## Notes on volume per atom, band gap and density of crystals of two elements

The table below lists the volume per atom, band gap and density of 15 crystals of two elements, which I calculated with PBE0 in the unnamed plane-wave code. Unlike the other columns, the mean atomic mass follows directly from the formula.

```
crystal    structure  volume per atom (Å³)  band gap (eV)  density (g/cm³)  mean atomic mass (u)
WS2              R3m                  17.7           2.20            7.735                 82.65
PbS        rock salt                  26.7           1.45            7.452                119.63
CdS        rock salt                  20.3           1.91            5.900                 72.23
SnSe2      CdI2 type                  26.3           2.06            5.822                 92.22
SrTe       rock salt                  37.7           3.15            4.741                107.61
InP      zinc blende                  25.7           2.08            4.716                 72.90
SnSe     zinc blende                  38.1           0.90            4.311                 98.84
ZnS      zinc blende                  19.9           3.96            4.065                 48.72
Mg3Sb2         P-3m1                  26.3           1.30            3.989                 63.29
SiGe        wurtzite                  21.3           1.62            3.927                 50.36
NaI        rock salt                  33.9           5.34            3.671                 74.95
LiBr       rock salt                  20.6           6.90            3.507                 43.42
GeS2        P4_2/nmc                  23.1           2.98            3.281                 45.58
SrCl2       fluorite                  28.5           7.32            3.076                 52.84
NaH      zinc blende                  17.5           5.34            1.138                 12.00
```

Sorting by density roughly sorts by mean atomic mass too, since higher densities tend to come with higher mean atomic masses. CdS and SnSe go against this. CdS has the higher density of the two, 5.900 g/cm³ compared with 4.311 g/cm³, but its mean atomic mass, 72.23 u, is lower than the 98.84 u of SnSe. Although the atoms of SnSe are heavier than those of CdS, SnSe is less dense. The reason is the volume per atom: 38.1 Å³ for SnSe against 20.3 Å³ for CdS. Density is mean atomic mass divided by that volume. WS2 and SrTe also go against the trend: WS2 has the higher density (7.735 g/cm³ against 4.741 g/cm³), yet its mean atomic mass is lower, 82.65 u against 107.61 u for SrTe. Why SrTe is less dense than WS2 despite its heavier atoms: each atom takes up more room (37.7 Å³ against 17.7 Å³). As density is mean atomic mass over volume per atom, this is the whole explanation. Among the entries, 5 crystals contain sulfur. Their mean density is 5.687 g/cm³, while the others average 3.890 g/cm³.